**Results for films with (001) faces that contain boron: net spin moment per atom and density of states near the Fermi level**

r2SCAN calculations in VASP give the net spin moment per atom and density of states near the Fermi level shown below for 6 films with (001) faces that contain boron. These calculations use structures relaxed with PBEsol.

```
crystal       crystal structure                    film  net moment per atom (μB)  DOS within 0.2 eV of the Fermi level (states/eV per atom)
MnB(001)                   Pnma                   4.1 Å                      1.46                                                       0.58
FeB(001)                   Cmcm                   8.9 Å                      0.90                                                       0.56
Fe4B3(001)                 C2/c                   7.4 Å                      1.19                                                       0.51
Fe3NiB4(001)                  –  8 Å, Ni at the surface                      0.76                                                       0.39
Fe2MoB4(001)               Immm                   6.3 Å                      0.59                                                       0.33
FeB4(001)                  Pnnm                   7.5 Å                      0.09                                                       0.20
```

Of all entries, MnB(001) has the largest net spin moment per atom, at 1.46 μB, and FeB4(001) the smallest, at 0.09 μB. Crystals whose density of states near the Fermi level is higher tend to have a larger net spin moment per atom as well. One case against the tendency is FeB(001) versus Fe4B3(001): density of states near the Fermi level 0.56 states/eV per atom against 0.51 states/eV per atom, but net spin moment per atom 0.90 μB against 1.19 μB, so the net spin moment per atom of FeB(001) is smaller.